## Calculated density and mean nearest-neighbour distance for crystals of three elements

Calculated values of density and mean nearest-neighbour distance are given for 14 crystals of three elements. The calculations used PBEsol in the unnamed code.

| crystal | structure | density (g/cm³) | mean nearest-neighbour distance (Å) |
|---|---|---|---|
| CsPbCl3 | cubic perovskite | 4.2 | 3.042 |
| Al2In3As5 | R3m | 4.9 | 2.534 |
| Co3Pd2Si10 | C2/m | 5.4 | 2.300 |
| Zn3CuO4 | Cm | 5.8 | 1.951 |
| Ba3Zr2O7 | I4/mmm | 6.2 | 2.247 |
| CoSbO3 | P4mm | 7.0 | 1.928 |
| SrZn2Cu3 | P6/mmm | 7.0 | 2.610 |
| WMoB8 | Pmmn | 7.2 | 1.864 |
| AlFe2Sn | R-3m | 8.2 | 2.486 |
| TaNbAl2 | Heusler | 8.3 | 2.770 |
| CdHgO2 | P3m1 | 8.5 | 2.207 |
| MnRh2Si | I4/mmm | 9.3 | 2.563 |
| Zr3Hf2N5 | C2/m | 10.0 | 2.247 |
| Cu2AgPt | P4/mmm | 13.2 | 2.600 |

No clear link between the mean nearest-neighbour distance and the density appears in these data. MnRh2Si and Cu2AgPt have nearly the same mean nearest-neighbour distance (2.563 Å and 2.600 Å) but clearly different density: 9.3 g/cm³ against 13.2 g/cm³. Cu2AgPt has the highest density (13.2 g/cm³), while CsPbCl3 has the lowest density (4.2 g/cm³).